The density of states near the Fermi level and Fermi velocity of 8 crystals that contain nickel were calculated with r2SCAN in GPAW, and the results are collected in the following table. Before these calculations, the structures were relaxed with PBEsol, a different method. Note that the column for the mean atomic mass comes from the formula alone and not from the calculations.

```
crystal             mean atomic mass (u)  DOS within 0.2 eV of the Fermi level (states/eV per atom)  mean Fermi velocity (×10⁵ m/s)
NiCu3 (I4/mmm)                      62.3                                                      0.421                           5.941
NiRu2 (P-3m1)                       86.9                                                      1.327                           3.836
Ni2AsP (P-6m2)                      55.8                                                      0.415                           6.225
NiSi (P6_3/mmc)                     43.4                                                      0.421                           7.788
AlNi (R-3m)                         42.8                                                      0.372                           6.718
NiMo3 (Cu3Au type)                  86.6                                                      0.768                           5.526
NiRh2 (P-3m1)                       88.2                                                      1.334                           3.925
FeCoNi2 (Heusler)                   58.0                                                      0.885                           3.877
```

The Fermi velocity is highest for NiSi, at 7.788 ×10⁵ m/s, and lowest for NiRu2, at 3.836 ×10⁵ m/s. The Fermi velocity and the density of states near the Fermi level tend to move in opposite directions: where the Fermi velocity is higher, the density of states near the Fermi level is usually lower. NiSi and Ni2AsP go against this tendency. NiSi has the higher Fermi velocity (7.788 ×10⁵ m/s against 6.225 ×10⁵ m/s), yet its density of states near the Fermi level is higher: 0.421 states/eV per atom against 0.415 states/eV per atom. A similar Fermi velocity does not guarantee a similar density of states near the Fermi level. For NiRh2 and FeCoNi2 the Fermi velocity is 3.925 ×10⁵ m/s and 3.877 ×10⁵ m/s, but the density of states near the Fermi level is 1.334 states/eV per atom and 0.885 states/eV per atom.